# Computed density and volume per atom for crystals of two elements

Listed here are density and volume per atom for 9 crystals of two elements. The values were obtained from calculations with CHGNet 0.3.0 in the chgnet package. Unlike the other columns, the mean atomic mass follows from the formula alone.

\begin{tabular}{lrrrr}
\hline
crystal & structure & density (g/cm³) & volume per atom (Å³) & mean atomic mass (u) \\
\hline
TaN & NiAs type & 15.086 & 10.7 & 97 \\
WMo2 & Fmmm & 12.958 & 16.1 & 125 \\
CuBi & NiAs type & 10.405 & 21.7 & 136 \\
TiZn & CsCl type & 6.021 & 15.6 & 57 \\
SiSn & P6\_3mc & 4.388 & 27.8 & 73 \\
Al3Co & Cu3Au type & 4.234 & 13.7 & 35 \\
TiSi2 & Fddd & 4.066 & 14.2 & 35 \\
TiO2 & I4\_1/amd & 3.773 & 11.7 & 27 \\
SiC & wurtzite & 3.167 & 10.5 & 20 \\
\hline
\end{tabular}

In general, the mean atomic mass is higher where the volume per atom is larger. One exception is given by TiSi2 and TaN, with values of volume per atom of 14.2 Å³ and 10.7 Å³ and values of mean atomic mass of 35 u and 97 u. Here the crystal with the larger volume per atom, TiSi2, has the lower mean atomic mass. Although the volume per atom is almost equal for TaN (10.7 Å³) and SiC (10.5 Å³), the mean atomic mass differs clearly, at 97 u against 20 u.